## Crystals of three elements: calculated Poisson's ratio, elastic constant C33, elastic constant C44 and mean nearest-neighbour distance

The table lists the Poisson's ratio, elastic constant C33, elastic constant C44 and mean nearest-neighbour distance of 7 crystals of three elements, as calculated with PBEsol in VASP.

```
crystal            Poisson's ratio  C33 (GPa)  C44 (GPa)  mean nearest-neighbour distance (Å)
Ta2Al5Rh (P4/mmm)           0.2795     234.80       90.1                                2.718
ScAlO3 (R-3)                0.2446     213.32       88.7                                1.957
CdGeO3 (R-3c)               0.2968     317.43       74.9                                1.974
YAlGe (I4_1md)              0.2533     167.50       56.5                                2.638
ZnPdF6 (R-3)                0.2191      93.19       44.1                                1.934
In6As5N (P31m)              0.3144     122.92       22.4                                2.433
LiZnC12 (P6/mmm)            0.2023      13.69        0.9                                1.648
```

As a general tendency, the elastic constant C44 is higher where the elastic constant C33 is higher. One exception concerns CdGeO3 and Ta2Al5Rh. The elastic constant C33 is higher for CdGeO3 (317.43 GPa) than for Ta2Al5Rh (234.80 GPa), while the elastic constant C44 of CdGeO3, at 74.9 GPa, is lower than that of Ta2Al5Rh, at 90.1 GPa.